### Values of minimum direct gap and minimum optical phonon frequency for crystals of space group P4mm

The following 16 crystals of space group P4mm are shown with minimum direct gap and minimum optical phonon frequency. The calculations used PBE and were run in Quantum ESPRESSO.

```
crystal	minimum direct gap (eV)	min. optical phonon at Γ (cm⁻¹)
ScAl2GaN4	0.809	139.97
CsTlICl	2.771	21.58
KNaLi2Se2	2.153	75.86
PbZrO3	2.713	-52.23
CaZrO3	3.994	71.19
Li2Be2CS	2.046	168.43
Ti2SnPbO6	2.201	78.49
TiGeO3	2.695	-95.57
Li2Be2GeS	0.871	-94.61
CsRbClF	4.853	28.56
MgTiO3	3.243	103.24
K2Mg2BiSb	0.777	61.65
Cs2Mg2BiSb	0.797	46.50
CsNbO3	2.594	79.95
CaTiO3	2.995	138.76
TiPbSO2	1.526	81.95
```

The minimum direct gap ranges from 0.777 eV for K2Mg2BiSb to 4.853 eV for CsRbClF. No clear link between minimum direct gap and minimum optical phonon frequency appears in these data. Negative frequencies in the table stand for imaginary ones. An imaginary frequency means the structure is not stable in this form.